Calculated density, volume per atom and minimum direct gap for crystals of three elements

Using SIESTA, the density, volume per atom and minimum direct gap of the 9 crystals of three elements collected in this table were computed with vdW-DF-cx. Mean atomic masses were obtained from the formulas and are not outputs of the calculations.

| crystal | mean atomic mass (u) | density (g/cm³) | volume per atom (Å³) | minimum direct gap (eV) |
|---|---|---|---|---|
| K2GeF6 (P-3m1) | 29.4 | 3.3 | 14.64 | 5.6 |
| K2MgF4 (I4/mmm) | 25.5 | 2.8 | 15.35 | 6.8 |
| LuScO3 (I4/mcm) | 53.6 | 6.8 | 13.11 | 0.8 |
| Rb2TeCl6 (Fm-3m) | 56.8 | 3.2 | 29.82 | 2.6 |
| ZrHf3O8 (I-42m) | 62.9 | 9.4 | 11.09 | 4.4 |
| Cu3AgO2 (R-3m) | 55.1 | 6.5 | 14.07 | 0.7 |
| Ga6AsP5 (R3) | 54.0 | 4.2 | 21.28 | 1.2 |
| K2PtCl4 (P4/mmm) | 59.3 | 3.6 | 27.37 | 1.7 |
| ZrAl2Ru (F-43m) | 61.6 | 6.4 | 15.91 | 0.3 |

Among these crystals, Rb2TeCl6 has the largest volume per atom, 29.82 Å³, and ZrHf3O8 the smallest volume per atom, 11.09 Å³. Moving to entries with a larger volume per atom, one usually finds that the density is lower.

This does not hold for K2PtCl4 compared with K2MgF4. With a larger volume per atom, 27.37 Å³ versus 15.35 Å³, K2PtCl4 nonetheless has a higher density, 3.6 g/cm³ versus 2.8 g/cm³. Because density equals the mean atomic mass divided by the volume per atom, K2PtCl4 can be denser than K2MgF4 while having the larger volume per atom. Its atoms weigh 59.3 u on average against 25.5 u, and this accounts for the difference.